### Summary of formation energy, longitudinal speed of sound, shear modulus and volume per atom in crystals of space group Amm2

The table lists formation energy, longitudinal speed of sound, shear modulus and volume per atom for 10 crystals of space group Amm2, calculated with MACE-MPA-0 in MACE 0.3.16.

| crystal | formation energy (eV/atom) | longitudinal speed of sound (km/s) | shear modulus (GPa) | volume per atom (Å³) |
|---|---|---|---|---|
| Mn3Al2Re | -0.262 | 5.7 | 92.87 | 12.584 |
| ZrHf3Al12 | -0.408 | 6.3 | 81.03 | 16.971 |
| Y2Re4SiGeC2 | -0.420 | 4.8 | 55.26 | 15.956 |
| Ti5NiSi2B | -0.681 | 7.4 | 88.62 | 13.845 |
| Mg2Cd2SeS3 | -1.002 | 4.4 | 15.36 | 25.647 |
| Ti4Ta4CN7 | -1.314 | 6.4 | 122.17 | 10.178 |
| Ba3LaTaAl3O12 | -3.069 | 6.2 | 81.93 | 12.570 |
| Ta3V2N5 | -0.982 | 6.6 | 134.70 | 10.126 |
| RuW3Mo2 | 0.108 | 5.3 | 96.40 | 15.514 |
| Ga12CoIr3 | -0.346 | 4.5 | 50.47 | 17.422 |

A higher shear modulus mostly goes with a smaller volume per atom. This does not hold for RuW3Mo2 and Ba3LaTaAl3O12. Although RuW3Mo2 has the higher shear modulus (96.40 GPa against 81.93 GPa), its volume per atom of 15.514 Å³ is larger than the 12.570 Å³ of Ba3LaTaAl3O12. The 3 crystals that contain tantalum have a mean shear modulus of 112.93 GPa, the others one of 68.57 GPa. The highest shear modulus belongs to Ta3V2N5 (134.70 GPa), the lowest to Mg2Cd2SeS3 (15.36 GPa).